We calculated the density, mean nearest-neighbour distance and formation energy for 12 crystals that contain titanium, using LDA in Quantum ESPRESSO, and collected the results in the table that follows. Unlike the other columns, the mean atomic mass follows from the formula alone.

| crystal | density (g/cm³) | mean nearest-neighbour distance (Å) | formation energy (eV/atom) | mean atomic mass (u) |
|---|---|---|---|---|
| Ti2N (P-31m) | 5.226 | 2.0524 | -1.6019 | 36.6 |
| ZrHfTiO6 (P3m1) | 7.668 | 2.0883 | -3.6318 | 46.0 |
| TiCu (P4/nmm) | 6.931 | 2.5349 | -0.1599 | 55.7 |
| Zr3TiSe8 (Pmm2) | 5.987 | 2.6148 | -1.0301 | 79.4 |
| TiSi (Cmmm) | 4.578 | 2.5973 | -0.6307 | 38.0 |
| HfTiPb2O6 (P4/m) | 9.726 | 2.0983 | -2.7489 | 73.7 |
| TiTaC2 (R-3m) | 10.247 | 2.1649 | -0.8668 | 63.2 |
| TiO2 (fluorite) | 4.983 | 2.0523 | -3.2131 | 26.6 |
| TiMoN2 (P4/mmm) | 7.592 | 2.1075 | -1.3571 | 43.0 |
| HfTiTaN3 (P3m1) | 12.212 | 2.1523 | -1.8985 | 74.9 |
| Zr2TiN3 (P-3m1) | 7.002 | 2.1918 | -2.1510 | 45.4 |
| Zr3TiN4 (Pm-3m) | 7.082 | 2.2284 | -2.1372 | 47.2 |

- Looking across the table, a higher formation energy tends to come with a larger mean nearest-neighbour distance.
- The tendency does not hold for every pair. Ti2N has the higher formation energy (-1.6019 eV/atom against -2.1510 eV/atom for Zr2TiN3), yet its mean nearest-neighbour distance of 2.0524 Å is smaller than that of Zr2TiN3, at 2.1918 Å.
- We see the same kind of exception again with TiMoN2 and Zr3TiN4. Here TiMoN2 has the higher formation energy, -1.3571 eV/atom against -2.1372 eV/atom for Zr3TiN4, so you might expect its mean nearest-neighbour distance to follow, but the mean nearest-neighbour distance of TiMoN2 is smaller, at 2.1075 Å compared with 2.2284 Å.
- If you run down the column, TiCu has the highest formation energy at -0.1599 eV/atom, and ZrHfTiO6 has the lowest at -3.6318 eV/atom.